## Worked example with crystals that contain cobalt: degree of spin polarisation near the Fermi level and maximum atomic spin moment

In this example, FLEUR MaX-R8.1 and LDA (VWN) were used to calculate the degree of spin polarisation near the Fermi level and maximum atomic spin moment for 7 crystals that contain cobalt, and the results are collected in the table below. As a preparation step, all crystal structures were relaxed with PBEsol. The mean atomic mass in the table is not a calculated result. It follows directly from the chemical formula.

```
crystal     structure  mean atomic mass (u)  degree of spin polarisation (%)  max. spin moment of an atom (μB)
Gd2MnCoPb2      P-4m2                 140.5                            19.68                              6.96
La2MnCoPb2      P-4m2                 134.3                             7.31                              3.30
HfVCoSi2        I-4m2                  68.9                            15.41                              0.72
MnCo           P4/mmm                  56.9                             4.00                              0.47
Mn2FeCo        P4/mmm                  56.2                            71.42                              2.11
Lu2TiCoO6       Fm-3m                  55.3                            77.54                              0.71
La2TiCoO6       Fm-3m                  48.1                            99.80                              0.87
```

The highest degree of spin polarisation near the Fermi level belongs to La2TiCoO6, at 99.80 %. At the other end sits MnCo, whose degree of spin polarisation near the Fermi level of 4.00 % is the lowest in the table. As a general pattern, the mean atomic mass tends to be lower where the degree of spin polarisation near the Fermi level is higher. Some crystals may not follow it. Exceptions do occur, such as Gd2MnCoPb2 compared with MnCo. With 19.68 % against 4.00 %, Gd2MnCoPb2 has the higher degree of spin polarisation near the Fermi level, but its mean atomic mass (140.5 u) is higher than that of MnCo (56.9 u).